## Worked example: band gaps of crystals that contain molybdenum

This table gives calculated values of band gaps for 7 crystals that contain molybdenum. The calculations were done with HLE17 in VASP. These calculations start from crystal structures that had been relaxed with another method, namely HSE06. Unlike the other columns, the mean atomic mass is simply worked out from the formula of each crystal.

\begin{tabular}{lrrr}
\hline
crystal & structure & mean atomic mass (u) & band gap (eV) \\
\hline
K2MoO4 & spinel & 34.0 & 4.6 \\
Ag2MoO4 & spinel & 53.7 & 3.2 \\
Au2MoO4 & spinel & 79.1 & 1.8 \\
WMoO6 & P4/n & 47.0 & 0.6 \\
W3MoO12 & P4 & 52.5 & 0.5 \\
MoO3 & P4/ncc & 36.0 & 0.4 \\
WMo3O12 & P4 & 41.5 & 0.3 \\
\hline
\end{tabular}

The band gap ranges from 0.3 eV for WMo3O12 up to 4.6 eV for K2MoO4. There is no clear link between the band gap and the mean atomic mass among these crystals. The mean band gap is 0.5 eV for the 3 crystals that contain tungsten, and 2.5 eV for those that do not.